### Crystals of three elements: calculated mean nearest-neighbour distance, effective electron mass and band gap

The values in this table were calculated, not taken from elsewhere: mean nearest-neighbour distance, effective electron mass and band gap for 12 crystals of three elements, from r2SCAN runs in VASP.

| crystal | structure | mean nearest-neighbour distance (Å) | electron mass (mₑ) | band gap (eV) |
|---|---|---|---|---|
| NaCdSb | P4/nmm | 3.04 | 0.203 | 0.440 |
| Cs2MnS2 | Ibam | 2.90 | 0.755 | 2.017 |
| BiSI | Pnma | 2.80 | 0.381 | 2.184 |
| LaSc3S6 | Imm2 | 2.56 | 0.704 | 1.376 |
| Zn6Te5S | P31m | 2.52 | 0.146 | 1.595 |
| Cu3AgBr4 | P-43m | 2.49 | 0.190 | 0.812 |
| CsAu3O2 | P-3m1 | 2.32 | 1.023 | 2.214 |
| GaInN2 | P-4m2 | 2.02 | 0.078 | 0.641 |
| Ga2InN3 | I-4m2 | 2.00 | 0.110 | 1.019 |
| Ta2Pb3O8 | C2 | 1.99 | 0.796 | 3.478 |
| Li4SO | P-43m | 1.85 | 0.458 | 3.263 |
| Ti3SiO8 | P3m1 | 1.72 | 1.312 | 3.820 |

There was a general tendency for a larger effective electron mass to go with a larger band gap. NaCdSb and Ga2InN3 did not fit this. The effective electron mass of NaCdSb was larger (0.203 mₑ against 0.110 mₑ), but its band gap was smaller, 0.440 eV against 1.019 eV. In terms of effective electron mass, Ti3SiO8 was at the top with 1.312 mₑ and GaInN2 at the bottom with 0.078 mₑ.